## Calculated formation energy, density and bulk modulus of crystals that contain zirconium

So far, 10 crystals that contain zirconium have been calculated with SevenNet-0 in SevenNet, and their formation energy, density and bulk modulus are listed in the table. The mean atomic mass is not a calculated result but follows from the formula. From calculations of this kind alone, it cannot be said whether every one of these crystals can be made. Some exist only on paper.

```
crystal,structure,formation energy (eV/atom),density (g/cm³),bulk modulus (GPa),mean atomic mass (u)
ZrZn2Cu3,P-3m1,-0.16,7.8,121.62,69
ZrHfNb2N4,P2/m,-1.36,9.3,256.71,64
ZrHfIr6B,P4mm,-0.74,17.7,266.10,159
ZrHf3W2N6,R3,-1.02,13.3,244.30,90
Zr6Al2CO,C2/m,-0.90,5.9,134.55,63
Zr2HfN3,P2/m,-1.74,9.2,267.01,67
NaLaZr2O6,Pmm2,-3.13,5.0,124.86,44
CaZr2PbO6,Amm2,-2.84,6.0,99.57,53
Ba3Zr2HfO9,Cmmm,-3.32,6.7,155.33,61
Ba2ZrHfSO5,Imma,-3.05,6.5,140.23,66
```

- As a rule, a higher density goes along with a higher bulk modulus in this table.
- For ZrZn2Cu3 and Zr6Al2CO, things go the other way: ZrZn2Cu3 leads in density with 7.8 g/cm³ against 5.9 g/cm³, but its bulk modulus is lower, at 121.62 GPa compared with 134.55 GPa.
- Among these crystals, Zr2HfN3 has the highest bulk modulus (267.01 GPa) and CaZr2PbO6 the lowest (99.57 GPa).
- Taking the 3 crystals that contain nitrogen separately, their mean bulk modulus is 256.01 GPa, and that of the others 148.89 GPa.